## Band gap and effective electron mass of crystals that contain oxygen

The table lists band gap and effective electron mass for 9 crystals that contain oxygen, calculated with r2SCAN in VASP 6.6.1. Before the calculations, each structure was relaxed with PBE. Mean atomic masses are taken from the formulas, not from the calculations. Not all of these crystals are necessarily possible to make. Calculations like these do not decide this, and some exist only on paper.

| crystal | band gap (eV) | mean atomic mass (u) | electron mass (mₑ) |
|---|---|---|---|
| LuY2ScO6 (R3) | 5.2 | 49.4 | 0.70 |
| YBiO4 (I4_1/amd) | 1.2 | 60.3 | 0.27 |
| MgGeO2 (C2/m) | 2.7 | 32.2 | 0.72 |
| YAlO3 (R32) | 4.8 | 32.8 | 0.52 |
| CdNiSi2O6 (C2/c) | 2.7 | 32.3 | 0.42 |
| CaPbO2 (Pmma) | 1.9 | 69.8 | 0.27 |
| BaCaZr2O6 (P4/mmm) | 3.8 | 45.6 | 0.52 |
| RbPb2IO6 (Fm-3m) | 2.3 | 72.3 | 0.42 |
| La2O3 (Ia-3) | 3.9 | 65.2 | 0.68 |

The effective electron mass and the band gap largely follow each other: a larger effective electron mass usually comes with a larger band gap. MgGeO2 departs from this. Its effective electron mass is larger than that of YAlO3 (0.72 mₑ against 0.52 mₑ), yet its band gap is smaller (2.7 eV against 4.8 eV).